### Crystals that contain sulfur: electronic permittivity and elastic constant C44

Calculated with r2SCAN in the unnamed plane-wave code, the electronic permittivity and elastic constant C44 of 6 crystals that contain sulfur are listed here.

| crystal | electronic relative permittivity | C44 (GPa) |
|---|---|---|
| CdS (P6_3mc) | 5.480 | 14.70 |
| AlGaAg2S4 (I-4) | 5.715 | 24.16 |
| BeCd2Se2S (I-4m2) | 5.912 | 29.26 |
| InAgS2 (R-3m) | 6.265 | 9.14 |
| Y2S3 (P-3m1) | 6.303 | 42.32 |
| HfSO (P2_13) | 6.531 | 65.85 |

A higher elastic constant C44 tends to go with a higher electronic permittivity, though not without exceptions. The tendency fails for AlGaAg2S4 and InAgS2: elastic constant C44 24.16 GPa against 9.14 GPa, electronic permittivity 5.715 against 6.265. The crystal with the higher elastic constant C44, AlGaAg2S4, has the lower electronic permittivity. The electronic permittivity is highest for HfSO and lowest for CdS.